# Table of volume per atom and density for crystals that contain aluminium

Calculated with SevenNet-0 in SevenNet 0.13.0, the volume per atom and density of 18 crystals that contain aluminium are set out below. The mean atomic mass requires no calculation, being determined by the formula.

| crystal | structure | volume per atom (Å³) | density (g/cm³) | mean atomic mass (u) |
|---|---|---|---|---|
| AlIn2Sb3 | I-4m2 | 34.39 | 5.00 | 103.7 |
| Ba3Ca3AlBiO2 | P-4m2 | 28.67 | 4.63 | 80.0 |
| Ba3Al3SiGe2 | R32 | 28.63 | 4.29 | 74.0 |
| AlGaIn2As4 | Pm | 26.64 | 4.88 | 78.3 |
| Al2In2AsP3 | R3m | 24.22 | 3.87 | 56.4 |
| Sc3Al | P6_3/mmc | 21.89 | 3.07 | 40.5 |
| Al3Ga2BAs6 | P31m | 21.79 | 4.32 | 56.7 |
| Y2MgAlIr2 | Pmma | 19.46 | 8.72 | 102.3 |
| VAlS4 | Cmmm | 18.82 | 3.03 | 34.4 |
| AlBP2 | P-4m2 | 15.84 | 2.61 | 24.9 |
| Al8Cu3Pt | C2 | 15.21 | 5.47 | 50.1 |
| Zr3Mn8Al | P3m1 | 13.90 | 7.37 | 61.7 |
| AlNiCuAg | F-43m | 13.58 | 7.86 | 64.3 |
| Al5Ni3Cu2 | C2/m | 13.28 | 5.48 | 43.8 |
| ScAlInN3 | I4mm | 11.21 | 5.65 | 38.1 |
| LuYAl2O6 | R32 | 10.23 | 6.71 | 41.4 |
| AlGaO3 | I4/mcm | 9.90 | 4.85 | 28.9 |
| Li2VAlO4 | P2/m | 8.99 | 3.60 | 19.5 |

The volume per atom ranges from 8.99 Å³ for Li2VAlO4 to 34.39 Å³ for AlIn2Sb3. On the whole, a higher mean atomic mass goes with a larger volume per atom. AlNiCuAg is an exception: its mean atomic mass is higher than that of Sc3Al (64.3 u against 40.5 u), yet its volume per atom is smaller (13.58 Å³ against 21.89 Å³). For the 4 crystals that contain indium, the volume per atom averages 24.12 Å³. The remaining entries average 17.16 Å³. Although their mean atomic masses are almost equal, at 103.7 u and 102.3 u, AlIn2Sb3 and Y2MgAlIr2 differ clearly in volume per atom: 34.39 Å³ against 19.46 Å³. These results say nothing about whether each crystal can be synthesised, and some of the structures exist only in theory.